The following table gives calculated values for 9 crystals that contain gallium: the c-axis thermal expansion coefficient at 300 K and bulk modulus, obtained with PBEsol in VASP.

```
crystal	structure	c-axis thermal expansion coefficient at 300 K (×10⁻⁶/K)	bulk modulus (GPa)
AlGa3Sb4	R3m	6.3	52.45
AlGa2As3	P3m1	5.2	70.52
Ga3AsP2	P3m1	5.4	79.61
Ga3Ni2	P-3m1	10.4	143.50
TaGa2	P6/mmm	16.9	149.00
GaAgO2	R-3m	4.4	155.75
Ga2InN3	P3m1	3.1	163.43
GaBPN	P3m1	3.0	166.83
GaAlN2	R3m	3.6	195.37
```

- With 195.37 GPa, the bulk modulus of GaAlN2 is the highest in the table. The bulk modulus of AlGa3Sb4, 52.45 GPa, is the lowest.
- On the whole, the bulk modulus and the c-axis thermal expansion coefficient at 300 K move in opposite directions: where the bulk modulus is higher, the c-axis thermal expansion coefficient at 300 K is mostly smaller.
- Compare TaGa2 with AlGa2As3: the bulk modulus is higher for TaGa2 (149.00 GPa) than for AlGa2As3 (70.52 GPa), while the c-axis thermal expansion coefficient at 300 K of TaGa2 (16.9 ×10⁻⁶/K) is larger than that of AlGa2As3 (5.2 ×10⁻⁶/K). This is an exception to the tendency.
- A mean bulk modulus of 175.21 GPa is found for the 3 crystals that contain nitrogen, against 108.47 GPa for the remaining ones.